## Calculated mean nearest-neighbour distance, density and formation energy for crystals of space group R3m

Below are calculated mean nearest-neighbour distance, density and formation energy for 12 crystals of space group R3m. Method: PBEsol, program: VASP.

\begin{tabular}{lrrr}
\hline
crystal & mean nearest-neighbour distance (Å) & density (g/cm³) & formation energy (eV/atom) \\
\hline
Ti3Co8W & 2.430 & 9.486 & -0.2541 \\
Nb3CN & 2.167 & 8.126 & -0.8378 \\
CdFeTeSe & 2.530 & 5.812 & -0.0219 \\
YAsTeSe & 2.813 & 5.800 & -0.6378 \\
CoNi2Ru2Si10 & 2.327 & 5.377 & -0.4471 \\
TiGe2SnO6 & 1.955 & 5.278 & -1.8691 \\
MgSnO2 & 2.056 & 4.886 & -1.7498 \\
AlInAs2 & 2.500 & 4.757 & -0.2932 \\
YSc3AlN5 & 2.219 & 4.747 & -1.8171 \\
Mg3GaInO6 & 1.973 & 4.520 & -2.3333 \\
Cs3RbLi2In2Cl12 & 2.738 & 3.536 & -1.7144 \\
Ti2GeSnO8 & 1.775 & 2.346 & -2.2528 \\
\hline
\end{tabular}

The mean nearest-neighbour distance runs from 1.775 Å for Ti2GeSnO8 up to 2.813 Å for YAsTeSe. Formation energy and mean nearest-neighbour distance tend to move together here. The crystals with a higher formation energy mostly show a larger mean nearest-neighbour distance. This does not hold for Ti3Co8W and YAsTeSe, though: the formation energy of Ti3Co8W is higher (-0.2541 eV/atom compared with -0.6378 eV/atom), yet its mean nearest-neighbour distance is smaller than that of YAsTeSe (2.430 Å compared with 2.813 Å). CoNi2Ru2Si10 and Cs3RbLi2In2Cl12 are another exception: CoNi2Ru2Si10 has the higher formation energy (-0.4471 eV/atom against -1.7144 eV/atom), yet its mean nearest-neighbour distance is smaller (2.327 Å against 2.738 Å).